The table lists minimum direct gap, mean nearest-neighbour distance and ionisation energy for 7 sheets that contain aluminium, all calculated with r2SCAN+D3(BJ) in VASP 6.6.1.

```
crystal            form  minimum direct gap (eV)  mean nearest-neighbour distance (Å)  ionisation energy (eV)
AlSe           5 layers                     2.57                                 2.45                    5.08
Mg2Al2Se5      2 layers                     1.95                                 2.45                    5.14
AlTe           2 layers                     2.15                                 2.60                    5.18
AlIn2Se3       2 layers                     2.01                                 2.49                    5.92
AlClO      single layer                     7.22                                 2.00                    8.22
AlCl3      single layer                     6.35                                 2.32                    8.28
ScAlCl6        2 layers                     4.34                                 2.35                    8.38
```

On the whole, the crystals with a larger mean nearest-neighbour distance are those with a smaller minimum direct gap, with some exceptions. Compare AlTe with Mg2Al2Se5: AlTe has the larger mean nearest-neighbour distance, 2.60 Å against 2.45 Å, and still its minimum direct gap (2.15 eV) is larger than that of Mg2Al2Se5 (1.95 eV). The 3 crystals that contain chlorine have a mean minimum direct gap of 5.97 eV, the others one of 2.17 eV. Of the crystals in the table, AlClO has the largest minimum direct gap, 7.22 eV, and Mg2Al2Se5 the smallest minimum direct gap, 1.95 eV.